### Crystals of three elements: elastic constant C11, elastic constant C12 and Young's modulus

The elastic constant C11, elastic constant C12 and Young's modulus given here for 13 crystals of three elements were obtained by calculation, using HSEsol as implemented in the unnamed plane-wave code.

\begin{tabular}{lrrrr}
\hline
crystal & structure & C11 (GPa) & C12 (GPa) & Young's modulus (GPa) \\
\hline
SrNiBr6 & R-3m & 11.11 & 4.8 & 16.57 \\
SrNiCl6 & R-3m & 11.49 & 5.3 & 20.33 \\
SrNiF6 & R-3m & 83.78 & 49.0 & 70.13 \\
InCuSn & half-Heusler & 112.44 & 53.0 & 72.73 \\
MgScCu2 & Heusler & 119.27 & 67.8 & 100.68 \\
Y3MgN & Pm-3m & 129.77 & 52.2 & 125.87 \\
InNiSn & half-Heusler & 177.38 & 69.3 & 126.70 \\
Y3ZnN & Pm-3m & 188.55 & 40.8 & 166.17 \\
HfZn3Ga3 & R-3m & 193.66 & 58.7 & 134.84 \\
HfZn3Al3 & R-3m & 197.63 & 48.6 & 141.32 \\
CuPd2Sn & P4/mmm & 215.20 & 135.2 & 151.39 \\
ZrNbC2 & P-3m1 & 579.87 & 133.2 & 531.34 \\
ZrTaC2 & P-3m1 & 591.08 & 146.5 & 542.33 \\
\hline
\end{tabular}

In most cases, a crystal whose Young's modulus is higher also has an elastic constant C11 that is higher, although there are exceptions. Y3ZnN and HfZn3Al3 go against this tendency. The Young's modulus of Y3ZnN (166.17 GPa) is higher than that of HfZn3Al3 (141.32 GPa), yet its elastic constant C11 (188.55 GPa) is lower than the elastic constant C11 of HfZn3Al3 (197.63 GPa).

The highest elastic constant C11 in the table belongs to ZrTaC2, at 591.08 GPa. The lowest belongs to SrNiBr6, at 11.11 GPa. If the table is split into the 3 crystals that contain strontium and the rest, the mean elastic constant C11 is 35.46 GPa for the first group and 250.49 GPa for the second.